Listed here are 11 crystals of space group R-3c together with their band gaps. The values were computed with LDA (VWN) in FLEUR. The crystal structures had been relaxed beforehand with a different method, PBE. Mean atomic masses follow from the formulas alone and are not part of the computed results.

```
crystal  mean atomic mass (u)  band gap (eV)
LiBiO3                   52.8            0.5
WO3                      58.0            0.6
In2O3                    55.5            0.8
TeO3                     43.9            1.1
GaInO3                   46.5            1.1
LaAlO3                   42.8            3.9
Y2O3                     45.2            4.3
GaF3                     31.7            4.4
Al2O3                    20.4            5.8
ScF3                     25.5            6.0
AlF3                     21.0            7.3
```

As a tendency, the crystals whose band gap is larger show a lower mean atomic mass. WO3 and LiBiO3 do not follow the tendency. The band gap is 0.6 eV for WO3 and 0.5 eV for LiBiO3, so larger for WO3, while the mean atomic mass of WO3 (58.0 u) is higher than that of LiBiO3 (52.8 u). Of all entries, AlF3 has the largest band gap (7.3 eV) and LiBiO3 the smallest (0.5 eV). Averaged over the 8 crystals that contain oxygen, the band gap is 2.3 eV, against 5.9 eV for the remaining crystals.